# Results for crystals of the NiAs type: formation energy, Debye temperature and lattice parameter a

Here I collect 12 crystals of the NiAs type together with their formation energy, Debye temperature and lattice parameter a. All values come from my own MACE-MPA-0 calculations in MACE 0.3.16.

| crystal | formation energy (eV/atom) | elastic Debye temperature (K) | a (Å) |
|---|---|---|---|
| CoRu | 0.18 | 495.70 | 2.637 |
| CoRh | 0.06 | 468.90 | 2.664 |
| FePd | 0.02 | 353.83 | 2.730 |
| GaP | −0.03 | 319.33 | 3.579 |
| SiGe | 0.35 | 276.61 | 3.734 |
| PaN | −1.24 | 260.44 | 3.449 |
| NiTe | −0.20 | 260.08 | 4.023 |
| NiSe | −0.24 | 234.30 | 3.701 |
| PtSb | −0.44 | 192.15 | 4.226 |
| PbS | −0.49 | 190.52 | 4.175 |
| SmGd | −0.01 | 181.34 | 3.631 |
| CdTe | −0.29 | 126.97 | 4.333 |

At one end of the range in Debye temperature stands CoRu with 495.70 K, at the other CdTe with 126.97 K. On the whole, crystals with a larger lattice parameter a have a lower Debye temperature, though the rule is not strict. Compare NiTe and SmGd. The lattice parameter a is 4.023 Å for NiTe and 3.631 Å for SmGd, the Debye temperature 260.08 K and 181.34 K. Here the crystal with the larger lattice parameter a has the higher Debye temperature, contrary to the trend.